This table holds the density and mean nearest-neighbour distance that I calculated for 8 crystals of space group P4/mmm that contain sulfur. The calculations were done with optB88-vdW in CP2K. The column with the mean atomic mass comes from the formulas, not from the calculations.

| crystal | density (g/cm³) | mean atomic mass (u) | mean nearest-neighbour distance (Å) |
|---|---|---|---|
| ZnPbTeS | 6.62 | 108 | 2.921 |
| SnPbTeS | 6.39 | 121 | 3.142 |
| Sn2TeS | 5.39 | 99 | 3.126 |
| CdSnS2 | 5.22 | 74 | 2.860 |
| MgCdS2 | 4.20 | 50 | 2.707 |
| WMoS6 | 3.82 | 59 | 2.334 |
| Mg2TeS | 3.77 | 52 | 2.828 |
| Rb4SeS | 3.05 | 75 | 3.399 |

As a rule, the mean nearest-neighbour distance is larger where the mean atomic mass is higher, though not in every case. ZnPbTeS and Rb4SeS are an exception. ZnPbTeS has the higher mean atomic mass (108 u against 75 u). Yet its mean nearest-neighbour distance is smaller, at 2.921 Å against 3.399 Å.